Table of minimum direct gap, ionisation energy and electron affinity for films with (100) faces

For 14 films with (100) faces, the minimum direct gap, ionisation energy and electron affinity were calculated with r2SCAN, using VASP, and are collected in the table. The crystal structures had been relaxed beforehand with PBE.

| crystal | crystal structure | film | minimum direct gap (eV) | ionisation energy (eV) | electron affinity (eV) |
|---|---|---|---|---|---|
| SrHfO3(100) | I4/mcm | 5.8 Å | 4.22 | 5.545 | 1.405 |
| Sr2MgWO6(100) | I4/m | 5.6 Å | 3.01 | 5.050 | 2.065 |
| HfO2(100) | Pca2_1 | 10.5 Å | 4.57 | 7.378 | 2.807 |
| ZrO2(100) | Pca2_1 | 10.6 Å | 4.19 | 7.417 | 3.229 |
| Mg4ZnS5(100) | C2/m | 21.2 Å | 1.73 | 5.203 | 3.476 |
| YSc5N6(100) | C2/m | 20.6 Å | 0.24 | 3.971 | 3.730 |
| Cd3Hg2Te4Se(100) | I-4m2 | 4.6 Å | 1.74 | 5.474 | 3.731 |
| Cs2SnCl6(100) | Fm-3m | 3.8 Å | 3.46 | 7.295 | 3.845 |
| Al3Ga2As5(100) | – | 8 Å, As at the surface | 1.47 | 5.493 | 4.022 |
| In3SbAsP(100) | Imm2 | 11.1 Å | 0.70 | 4.876 | 4.177 |
| Bi2Se3(100) | Pnma | 11.7 Å | 1.35 | 5.609 | 4.333 |
| In5AsP4(100) | I-4m2 | 6.4 Å | 1.29 | 5.326 | 4.468 |
| NbVO5(100) | Pmn2_1 | 9.3 Å | 2.04 | 7.069 | 5.121 |
| SnO2(100) | rutile | 9.7 Å | 2.01 | 8.461 | 6.478 |

HfO2(100) shows the largest minimum direct gap of the table and YSc5N6(100) the smallest. Where the minimum direct gap is larger, the ionisation energy is usually higher too. An exception is seen for Sr2MgWO6(100) and Bi2Se3(100): Sr2MgWO6(100) has the larger minimum direct gap of the two (3.01 eV against 1.35 eV), yet its ionisation energy is lower (5.050 eV against 5.609 eV). A second departure is seen between SrHfO3(100) and SnO2(100). The minimum direct gap is larger for SrHfO3(100) (4.22 eV) than for SnO2(100) (2.01 eV), whereas the ionisation energy is lower for SrHfO3(100) (5.545 eV) than for SnO2(100) (8.461 eV). Among the listed crystals, 6 contain oxygen. Their mean minimum direct gap is 3.34 eV, compared with 1.50 eV for the rest. Values of ionisation energy of 5.545 eV for SrHfO3(100) and 7.417 eV for ZrO2(100) are found, despite nearly equal values of minimum direct gap of 4.22 eV and 4.19 eV.